## Computed band gaps of crystals of space group P4/mmm that contain oxygen

The table lists the band gaps of 11 crystals of space group P4/mmm that contain oxygen, calculated with PBEsol in CP2K 2026.2. Before these calculations, the structures had been relaxed with PBE. No calculation is needed for the mean atomic mass, which follows from the formula. With PBEsol, calculated band gaps tend to fall below measured values.

| crystal | mean atomic mass (u) | band gap (eV) |
|---|---|---|
| Sr2ZrSnO6 | 48 | 3.3 |
| Sr2ZrNbO6 | 46 | 0.0 |
| Ba2YNbO6 | 55 | 0.2 |
| Ca2TaAlO6 | 38 | 1.7 |
| Ca2TiSnO6 | 34 | 1.7 |
| SrCaAl2O6 | 28 | 0.0 |
| Sr2TaAlO6 | 48 | 1.1 |
| SrCaSn2O6 | 46 | 0.9 |
| ZrHfCd2O6 | 59 | 0.0 |
| Sr2TiSnO6 | 44 | 1.8 |
| Ba2TaAlO6 | 58 | 0.9 |

No clear link between mean atomic mass and band gap is visible here. The band gap falls step by step along Ca2TaAlO6 1.7 eV, Sr2TaAlO6 1.1 eV, Ba2TaAlO6 0.9 eV, where one element is replaced by the next in its group. The 4 crystals that contain tin have a mean band gap of 1.9 eV, the others one of 0.6 eV.